# Nickel-doped crystals compared by change in volume per atom and density of states near the Fermi level

The table lists the change in volume per atom and density of states near the Fermi level of 9 nickel-doped crystals, all calculated with PBEsol in the unnamed plane-wave code.

| crystal | crystal structure | defect | change in volume (%) | DOS within 0.4 eV of the Fermi level (states/eV per atom) |
|---|---|---|---|---|
| PaIr3 | P4/mmm | Ni-doped, +2.4% biaxial strain in the (001) plane, cell of 32 atoms | -0.435 | 0.582 |
| CoS | NiAs type | Ni-doped, cell of 36 atoms | 0.406 | 0.793 |
| CaLiSn | P-6m2 | Ni-doped, cell of 36 atoms | -1.190 | 0.501 |
| FePd3 | Cu3Au type | Ni-doped, cell of 32 atoms | -0.365 | 1.062 |
| Cu3Pt | Cu3Au type | Ni-doped, cell of 32 atoms | -1.173 | 0.556 |
| FePt3 | P4/mmm | Ni-doped, cell of 32 atoms | -1.005 | 0.936 |
| RhMo | R-3m | Ni-doped, −1% biaxial strain in the (0001) plane, cell of 32 atoms | -0.265 | 0.960 |
| Rh | fcc | Ni-doped, cell of 27 atoms | -0.684 | 1.416 |
| Sb | R-3m | Ni-doped, cell of 32 atoms | -3.696 | 0.401 |

The largest change in volume per atom belongs to Ni-doped CoS (0.406 %) and the smallest to Ni-doped Sb (-3.696 %). The change in volume per atom and the density of states near the Fermi level largely go together: a larger change in volume per atom usually comes with a higher density of states near the Fermi level. Not every pair fits, however. Compared with Ni-doped Rh, Ni-doped CoS has the larger change in volume per atom, 0.406 % against -0.684 %, and still its density of states near the Fermi level of 0.793 states/eV per atom is lower than the 1.416 states/eV per atom of Ni-doped Rh. Another counterexample follows from comparing Ni-doped PaIr3 with Ni-doped FePt3. Although the change in volume per atom of Ni-doped PaIr3 is larger (-0.435 % against -1.005 %), the density of states near the Fermi level of Ni-doped PaIr3 is lower, with 0.582 states/eV per atom compared with 0.936 states/eV per atom for Ni-doped FePt3.